### Calculated values of volume per atom and band gap for crystals of four elements

The following table reports calculated volume per atom and band gap for 17 crystals of four elements, obtained with LAK in VASP 6.6.1.

```json
[
  {"crystal": "CrWMo2N4", "structure": "P-3m1", "volume per atom (Å³)": 9.8, "band gap (eV)": 0.000},
  {"crystal": "TiNbCr2N2", "structure": "P4mm", "volume per atom (Å³)": 11.1, "band gap (eV)": 0.000},
  {"crystal": "ScGaInN3", "structure": "P3m1", "volume per atom (Å³)": 11.4, "band gap (eV)": 2.309},
  {"crystal": "AlIn2BN4", "structure": "Cm", "volume per atom (Å³)": 11.9, "band gap (eV)": 1.067},
  {"crystal": "BaSrTi2O6", "structure": "P4/mmm", "volume per atom (Å³)": 12.7, "band gap (eV)": 2.332},
  {"crystal": "V4WMoO16", "structure": "C2", "volume per atom (Å³)": 13.2, "band gap (eV)": 1.296},
  {"crystal": "Y2Sc2InN5", "structure": "R-3m", "volume per atom (Å³)": 13.3, "band gap (eV)": 1.164},
  {"crystal": "CoPtRuSi6", "structure": "Imm2", "volume per atom (Å³)": 14.3, "band gap (eV)": 0.000},
  {"crystal": "Ba2YNbO6", "structure": "Fm-3m", "volume per atom (Å³)": 15.7, "band gap (eV)": 3.496},
  {"crystal": "SrBIF4", "structure": "F-43m", "volume per atom (Å³)": 17.8, "band gap (eV)": 5.295},
  {"crystal": "Zr3NbSi2Ge2", "structure": "Pm", "volume per atom (Å³)": 18.1, "band gap (eV)": 0.000},
  {"crystal": "Al3SbPN", "structure": "P3m1", "volume per atom (Å³)": 19.8, "band gap (eV)": 0.000},
  {"crystal": "Ga3SbPN", "structure": "P3m1", "volume per atom (Å³)": 20.8, "band gap (eV)": 0.000},
  {"crystal": "CuTeCN", "structure": "P6_3mc", "volume per atom (Å³)": 24.5, "band gap (eV)": 1.540},
  {"crystal": "K2GeSnCl6", "structure": "Pm", "volume per atom (Å³)": 29.8, "band gap (eV)": 3.412},
  {"crystal": "LiTaCu2Te4", "structure": "P-42m", "volume per atom (Å³)": 30.7, "band gap (eV)": 1.281},
  {"crystal": "Ba2SrPbO", "structure": "P4/mmm", "volume per atom (Å³)": 33.3, "band gap (eV)": 0.000}
]
```

V4WMoO16 and LiTaCu2Te4 have nearly the same band gap (1.296 eV and 1.281 eV) but clearly different values of the volume per atom (13.2 Å³ and 30.7 Å³). The volume per atom does not follow the band gap in any clear way across the table. The 3 crystals that contain strontium have a mean band gap of 2.542 eV, compared with 1.112 eV for the remaining crystals.